**Computed band gaps across crystals of space group I-4m2 that contain selenium**

For 15 crystals of space group I-4m2 that contain selenium, the band gaps were calculated with PBE using the unnamed plane-wave code, and the results are collected in the following table. No calculation is needed for the mean atomic mass, which is given by the formula.

```json
[
  {"crystal": "ZnBe2Se3", "mean atomic mass (u)": 53.4, "band gap (eV)": 2.65},
  {"crystal": "Zn2Be3Se5", "mean atomic mass (u)": 55.3, "band gap (eV)": 2.36},
  {"crystal": "Zn3SeS2", "mean atomic mass (u)": 56.5, "band gap (eV)": 1.65},
  {"crystal": "Be3Te2Se", "mean atomic mass (u)": 60.2, "band gap (eV)": 2.04},
  {"crystal": "Zn2BeSe3", "mean atomic mass (u)": 62.8, "band gap (eV)": 1.82},
  {"crystal": "Zn5Se3S2", "mean atomic mass (u)": 62.8, "band gap (eV)": 1.40},
  {"crystal": "ZnCd2SeS2", "mean atomic mass (u)": 72.2, "band gap (eV)": 0.93},
  {"crystal": "Zn2CdSe3", "mean atomic mass (u)": 80.0, "band gap (eV)": 0.83},
  {"crystal": "Cd3SeS2", "mean atomic mass (u)": 80.1, "band gap (eV)": 0.80},
  {"crystal": "Zn2Cd3Se5", "mean atomic mass (u)": 86.3, "band gap (eV)": 0.64},
  {"crystal": "ZnCd2Se3", "mean atomic mass (u)": 87.9, "band gap (eV)": 0.61},
  {"crystal": "ScInTeSe", "mean atomic mass (u)": 91.6, "band gap (eV)": 0.00},
  {"crystal": "Cd3Hg2Se5", "mean atomic mass (u)": 113.3, "band gap (eV)": 0.00},
  {"crystal": "Cd2Hg3Se5", "mean atomic mass (u)": 122.1, "band gap (eV)": 0.00},
  {"crystal": "CdHg2Se3", "mean atomic mass (u)": 125.1, "band gap (eV)": 0.00}
]
```

Averaged over the 4 crystals that contain beryllium, the band gap is 2.22 eV. For the remaining crystals the mean is 0.62 eV. Where the mean atomic mass is higher, the band gap is mostly smaller. For Be3Te2Se and Zn3SeS2 the tendency does not hold. With 60.2 u, the mean atomic mass of Be3Te2Se is higher than the 56.5 u of Zn3SeS2, yet its band gap, 2.04 eV, is larger than 1.65 eV.